For 10 point defects in crystals that contain chlorine, the table gives the maximum gap near the Fermi level and defect formation energy as calculated with r2SCAN in GPAW 26.7.0.

```
crystal    crystal structure                               defect  max. gap near the Fermi level (eV)  defect formation energy (eV)
YH2Cl                 P6/mmm     Y interstitial, cell of 33 atoms                               0.621                           1.0
RbNiCl3             P6_3/mmc         Ni vacancy, cell of 29 atoms                               1.496                           3.8
Cu4I3Cl                P-43m         Cu vacancy, cell of 31 atoms                               1.587                          −0.6
CaH2CClO3               C2/m     C interstitial, cell of 33 atoms                               2.074                           4.2
Ca3AsCl3               Pm-3m    Cl interstitial, cell of 29 atoms                               2.490                          −0.5
KAuCl4                P2_1/c     K interstitial, cell of 25 atoms                               2.664                          −2.8
SrCl2               fluorite     H interstitial, cell of 25 atoms                               3.753                           2.2
LuYCl6                   P-6     Y interstitial, cell of 25 atoms                               4.186                           1.9
CaCl2               fluorite     O interstitial, cell of 25 atoms                               4.709                           1.0
Cs2BrCl               P4/mmm  Cl-on-Br antisite, cell of 32 atoms                               5.442                          −0.3
```

The C interstitial in CaH2CClO3 has the highest defect formation energy in the table, 4.2 eV, and the K interstitial in KAuCl4 the lowest, −2.8 eV. For these crystals, the defect formation energy does not follow the maximum gap near the Fermi level in any clear way.

The defects are neutral, and their energies are for atoms exchanged with the pure elements.